For this entry we calculated the band gap and formation energy of 10 crystals that contain oxygen, using LDA as implemented in CP2K. We list the mean atomic mass for reference only, since it comes from the formula and not from the calculations.

| crystal | structure | band gap (eV) | mean atomic mass (u) | formation energy (eV/atom) |
|---|---|---|---|---|
| SiO2 | P3_221 | 7.0 | 20.03 | -3.0188 |
| Sc2Si2O7 | C2/m | 4.4 | 23.46 | -3.5024 |
| Si3GeO8 | P3m1 | 5.5 | 23.74 | -2.6452 |
| Ca4OF6 | P4_2/nmc | 4.8 | 26.39 | -3.9874 |
| TiO2 | P6_3/mmc | 3.3 | 26.62 | -3.1670 |
| CaCdC2O6 | R-3 | 3.6 | 27.25 | -2.0308 |
| NaCoO2 | R-3m | 0.8 | 28.48 | -1.5903 |
| MgZnO2 | Pmc2_1 | 1.9 | 30.42 | -2.1909 |
| ScGaCu2O4 | C2/m | 1.4 | 38.22 | -2.0492 |
| Mg4CdHgO6 | P2/m | 1.1 | 42.18 | -2.1039 |

The highest formation energy belongs to NaCoO2, with -1.5903 eV/atom, and the lowest formation energy to Ca4OF6, with -3.9874 eV/atom. There is a rough trend in the table: a larger band gap mostly comes with a lower formation energy. For SiO2 and Sc2Si2O7 the rule breaks down. The band gap is 7.0 eV for SiO2 and 4.4 eV for Sc2Si2O7, while the formation energy is -3.0188 eV/atom for SiO2 and -3.5024 eV/atom for Sc2Si2O7, so the formation energy of SiO2 is higher.